We look at 7 sheets that contain sulfur in this table. The electron affinity, band gap and ionisation energy were calculated with HSE06+D3(BJ), using VASP 6.6.1. The structures used here come from an earlier relaxation with PBE+D3(BJ).

```
crystal                         form  electron affinity (eV)  band gap (eV)  ionisation energy (eV)
GaS                     single layer                   3.502           3.36                     6.9
InS                         2 layers                   4.300           2.27                     6.6
Bi2Se2S         parallel, Se over Bi                   4.915           1.08                     6.0
BiSbS3                      2 layers                   4.998           1.07                     6.1
SnSeS                   single layer                   5.025           1.65                     6.7
SnS2             parallel, S over Sn                   5.134           2.19                     7.3
Bi2S3    parallel, S over a deeper S                   5.164           1.30                     6.5
```

The largest band gap belongs to GaS (3.36 eV). The smallest band gap belongs to BiSbS3 (1.07 eV). In most cases a larger band gap goes with a higher ionisation energy. Compare GaS with SnS2. The band gap is 3.36 eV for GaS and 2.19 eV for SnS2. By the tendency, you would expect the opposite of what we find: the ionisation energy of GaS is lower, 6.9 eV against 7.3 eV. The 3 crystals that contain bismuth have a mean band gap of 1.15 eV. For the others the mean is 2.37 eV.